We calculated the minimum optical phonon frequency, bulk modulus and formation energy of 9 crystals of space group Pmn2_1 with PET-OMat-S, using UPET 0.3.1, and collected the results in the table below.

```
crystal    min. optical phonon at Γ (cm⁻¹)  bulk modulus (GPa)  formation energy (eV/atom)
NiPdGe                               53.96                 125                     -0.3557
ZrTaSiGe                             58.74                 102                     -0.3557
HfTaSiGe                             71.44                 138                     -0.3004
Al2NiPt                              76.01                 147                     -0.7600
TiTaSiGe                             76.13                 140                     -0.3296
TiAlPdAs                             79.13                 105                     -0.5126
PdIrSiGe                             85.36                 168                     -0.5217
MnFeNi2P2                           102.46                 181                     -0.5278
Co2CS                               121.03                 163                      0.0913
```

As a rule, a higher minimum optical phonon frequency comes with a higher bulk modulus here, with some exceptions. TiAlPdAs and HfTaSiGe run the other way. The minimum optical phonon frequency of TiAlPdAs, at 79.13 cm⁻¹, is higher than the 71.44 cm⁻¹ of HfTaSiGe, yet the bulk modulus of TiAlPdAs is lower, at 105 GPa against 138 GPa. MnFeNi2P2 has the highest bulk modulus in the table, at 181 GPa. ZrTaSiGe has the lowest bulk modulus, at 102 GPa. In the series TiTaSiGe 140 GPa, ZrTaSiGe 102 GPa, HfTaSiGe 138 GPa, one element moves down its group, but the bulk modulus neither rises nor falls throughout.